The table lists the minimum direct gap, mean nearest-neighbour distance and layer spacing of 18 sheets that contain selenium, calculated with PBE+D3(BJ) in GPAW.

| crystal | form | minimum direct gap (eV) | mean nearest-neighbour distance (Å) | layer spacing (Å) |
|---|---|---|---|---|
| Al2SeS | parallel, Se over a hollow | 2.516 | 2.3852 | 8.01 |
| PtSeS | turned 180°, Se over Se | 1.141 | 2.4448 | 5.20 |
| Mo4Se5S3 | 2 layers | 1.449 | 2.4522 | 6.28 |
| WSeS | turned 180°, Se over a hollow | 1.177 | 2.4539 | 6.32 |
| GaInSeS | parallel, Se over In | 1.312 | 2.5081 | 8.02 |
| WSe2 | parallel, Se over W | 1.607 | 2.5354 | 6.40 |
| Ga5InTe5Se | 2 layers | 1.141 | 2.5799 | 7.39 |
| MoTeSe | 5 layers | 1.288 | 2.5939 | 6.54 |
| ZrSeS | parallel, S over Se | 1.148 | 2.5980 | 6.46 |
| SnSeS | turned 180°, Se over Sn | 1.090 | 2.6385 | 5.99 |
| Hf3TeSe5 | 2 layers | 1.114 | 2.6840 | 6.25 |
| HfSe2 | turned 180°, Se over a hollow | 0.899 | 2.6898 | 6.29 |
| SnSe2 | parallel, Se over a deeper Se | 0.946 | 2.7255 | 6.01 |
| BiAsTeSe2 | turned 180°, Te over Bi | 0.561 | 2.8308 | 9.67 |
| BiSbTeSe2 | parallel, Se over Te | 0.583 | 2.8997 | 9.64 |
| Sb2Te2Se | parallel, Se over a deeper Te | 0.396 | 2.9463 | 9.77 |
| Bi3SbTe4Se2 | 2 layers | 0.514 | 2.9812 | 9.90 |
| Bi2Te2Se | 3 layers | 0.367 | 3.0509 | 9.91 |

Sorting by mean nearest-neighbour distance shows a tendency: a larger mean nearest-neighbour distance is usually paired with a smaller minimum direct gap. Compare WSe2 and PtSeS. The mean nearest-neighbour distance is 2.5354 Å for WSe2 and 2.4448 Å for PtSeS, and the minimum direct gap is 1.607 eV for WSe2 and 1.141 eV for PtSeS. The crystal with the larger mean nearest-neighbour distance thus has the larger minimum direct gap, against the tendency. Mean minimum direct gap: 0.506 eV for the 4 crystals that contain bismuth, 1.230 eV for the rest. The minimum direct gap is largest for Al2SeS, at 2.516 eV, and smallest for Bi2Te2Se, at 0.367 eV.